Calculated mean nearest-neighbour distance and surface energy of films with (0001) faces

This table holds calculated mean nearest-neighbour distance and surface energy for 15 films with (0001) faces. I ran the calculations in LAMMPS at the MEAM level.

| crystal | crystal structure | film | mean nearest-neighbour distance (Å) | surface energy (J/m²) |
|---|---|---|---|---|
| Pb(0001) | hcp | 5.8 Å | 3.344 | 0.3 |
| Li(0001) | hcp | 15.0 Å | 3.050 | 0.4 |
| Al(0001) | hcp | 11.7 Å | 2.833 | 0.5 |
| LiMg2(0001) | P6_3/mmc | 15.1 Å | 3.014 | 0.7 |
| Ag(0001) | P6_3/mmc | 16.4 Å | 2.855 | 0.8 |
| Al3Ni2(0001) | P-3m1 | 19.7 Å | 2.446 | 1.2 |
| CoCu2(0001) | P-3m1 | 12.7 Å | 2.523 | 1.2 |
| Pd(0001) | hcp | 13.7 Å | 2.741 | 1.4 |
| Ni(0001) | hcp | 6.1 Å | 2.486 | 1.6 |
| Ti(0001) | hcp | 18.6 Å | 2.876 | 2.0 |
| MnFe2(0001) | CdI2 type | 7.3 Å | 2.408 | 2.1 |
| Co(0001) | hcp | 10.1 Å | 2.461 | 2.1 |
| TiNi3(0001) | P6_3/mmc | 14.4 Å | 2.507 | 2.1 |
| Fe2Ni(0001) | CdI2 type | 9.7 Å | 2.402 | 2.3 |
| Rh(0001) | hcp | 10.8 Å | 2.682 | 2.5 |

Where the surface energy is higher, the mean nearest-neighbour distance tends to be smaller. I note Rh(0001) and Al3Ni2(0001) as one departure from the rule. The surface energy of Rh(0001) (2.5 J/m²) is higher than that of Al3Ni2(0001) (1.2 J/m²), and still its mean nearest-neighbour distance, 2.682 Å, is larger than 2.446 Å. The tendency likewise fails for Ti(0001) and CoCu2(0001). With 2.0 J/m², Ti(0001) has the higher surface energy of the two (CoCu2(0001): 1.2 J/m²), and still its mean nearest-neighbour distance of 2.876 Å is larger than the 2.523 Å of CoCu2(0001). The mean nearest-neighbour distance ranges from 2.402 Å for Fe2Ni(0001) to 3.344 Å for Pb(0001).